## Data set on crystals that contain magnesium, with effective hole mass, band gap and volume per atom

The table lists effective hole mass, band gap and volume per atom for 12 crystals that contain magnesium, all calculated with PBE in VASP. With PBE, volumes tend to come out slightly too large and densities correspondingly slightly too low.

\begin{tabular}{lrrrr}
\hline
crystal & structure & hole mass (mₑ) & band gap (eV) & volume per atom (Å³) \\
\hline
Mg2Cd4SeS5 & P3m1 & 0.491 & 1.5 & 25.69 \\
MgSeO & R3 & 1.102 & 1.4 & 15.21 \\
Mg3Se2S & P-6m2 & 0.574 & 1.8 & 20.13 \\
Mg3ZnSi4N8 & P1 & 1.221 & 3.6 & 10.77 \\
Mg2Cd4Se5S & P3m1 & 0.340 & 1.0 & 28.21 \\
K6MgTe4 & P6\_3mc & 0.853 & 2.0 & 41.41 \\
MgSiAs2 & Pna2\_1 & 0.274 & 1.4 & 24.18 \\
Mg3Zn3P4 & P-43m & 0.241 & 0.7 & 19.93 \\
Mg3Zn2Be3S8 & C2/m & 0.801 & 1.1 & 17.51 \\
Mg2VAlO6 & Cc & 3.011 & 3.0 & 11.73 \\
Mg2SiSnN4 & P2\_1 & 1.855 & 2.2 & 12.42 \\
Mg5SnO6 & C2/m & 1.470 & 1.0 & 10.88 \\
\hline
\end{tabular}

In most pairs of crystals, the one with the larger effective hole mass had the smaller volume per atom. K6MgTe4 and Mg3Zn3P4 did not fit the tendency. K6MgTe4 had the larger effective hole mass, 0.853 mₑ against 0.241 mₑ, and still the larger volume per atom, 41.41 Å³ against 19.93 Å³.